Crystals of space group I4mm: density, formation energy and volume per atom

Values of density, formation energy and volume per atom are given for 9 crystals of space group I4mm. All were calculated with PET-OMat-S in UPET 0.3.1.

```json
[
  {"crystal": "HfVRuN3", "density (g/cm³)": 9.90, "formation energy (eV/atom)": -0.7610, "volume per atom (Å³)": 10.4},
  {"crystal": "Nb3MoCN2", "density (g/cm³)": 8.09, "formation energy (eV/atom)": -0.6356, "volume per atom (Å³)": 12.2},
  {"crystal": "TaCrN2", "density (g/cm³)": 9.54, "formation energy (eV/atom)": -0.5854, "volume per atom (Å³)": 11.4},
  {"crystal": "Ni2Pt2Si3Ge", "density (g/cm³)": 10.06, "formation energy (eV/atom)": -0.4190, "volume per atom (Å³)": 13.7},
  {"crystal": "AlFeMo", "density (g/cm³)": 7.45, "formation energy (eV/atom)": -0.2209, "volume per atom (Å³)": 13.3},
  {"crystal": "TaNb3Ge4Bi2Sb2", "density (g/cm³)": 9.70, "formation energy (eV/atom)": -0.1737, "volume per atom (Å³)": 20.1},
  {"crystal": "Fe2NiPt2", "density (g/cm³)": 14.02, "formation energy (eV/atom)": -0.0807, "volume per atom (Å³)": 13.3},
  {"crystal": "Cu2Au2BiSb", "density (g/cm³)": 11.89, "formation energy (eV/atom)": -0.0071, "volume per atom (Å³)": 19.8},
  {"crystal": "InNiAg", "density (g/cm³)": 9.39, "formation energy (eV/atom)": 0.0413, "volume per atom (Å³)": 16.6}
]
```

A larger volume per atom mostly goes with a higher formation energy in this set. An exception is TaNb3Ge4Bi2Sb2: its volume per atom is larger than that of InNiAg (20.1 Å³ against 16.6 Å³), but its formation energy is lower (−0.1737 eV/atom against 0.0413 eV/atom). The largest volume per atom in the table belongs to TaNb3Ge4Bi2Sb2 (20.1 Å³), the smallest volume per atom to HfVRuN3 (10.4 Å³).